Listed below are 8 crystals of three elements with their elastic constant C11 and volume per atom, all calculated with PET-OMAD-S using UPET.

| crystal | C11 (GPa) | volume per atom (Å³) |
|---|---|---|
| ZnCd3Te4 (P3m1) | 61.5 | 32.67 |
| Al5BiSb4 (I-4m2) | 92.4 | 29.68 |
| SrZn2Sb2 (P-3m1) | 87.3 | 26.33 |
| SrGa2Ir3 (P6/mmm) | 247.7 | 17.37 |
| CuScO2 (P6_3/mmc) | 202.3 | 12.55 |
| HfTa3C4 (Pm-3m) | 633.2 | 11.20 |
| Si7GeC8 (R3m) | 454.6 | 10.54 |
| MgSiO3 (R-3) | 427.2 | 8.85 |

A larger volume per atom mostly goes with a lower elastic constant C11 in this table. An exception appears when HfTa3C4 is compared with MgSiO3. With a volume per atom of 11.20 Å³ against 8.85 Å³, HfTa3C4 has the larger volume per atom, while its elastic constant C11 (633.2 GPa) is higher than that of MgSiO3 (427.2 GPa). The highest elastic constant C11 in the table belongs to HfTa3C4, at 633.2 GPa, and the lowest to ZnCd3Te4, at 61.5 GPa.